Calculated bulk modulus, mean nearest-neighbour distance and density of crystals of space group Imma

For 6 crystals of space group Imma, I calculated the bulk modulus, mean nearest-neighbour distance and density with SevenNet-0+D3(BJ) as implemented in SevenNet 0.13.0. The results are collected in the following table.

| crystal | bulk modulus (GPa) | mean nearest-neighbour distance (Å) | density (g/cm³) |
|---|---|---|---|
| CsSnI2Br | 18 | 3.2384 | 4.4 |
| BaSrF4 | 60 | 2.5702 | 4.5 |
| MgAlInO4 | 154 | 1.9880 | 4.8 |
| LaYZr2O7 | 162 | 2.1582 | 5.7 |
| YAlO3 | 191 | 1.9640 | 5.3 |
| In2SiGeO7 | 218 | 1.9037 | 6.5 |

- Of the crystals in the table, In2SiGeO7 has the highest bulk modulus (218 GPa) and CsSnI2Br the lowest (18 GPa).
- As a rule, though with some exceptions, I find a higher density for crystals whose bulk modulus is higher.
- The tendency does not hold for YAlO3 and LaYZr2O7. The bulk modulus of YAlO3 is higher (191 GPa, against 162 GPa for LaYZr2O7). Its density is lower (5.3 g/cm³, against 5.7 g/cm³).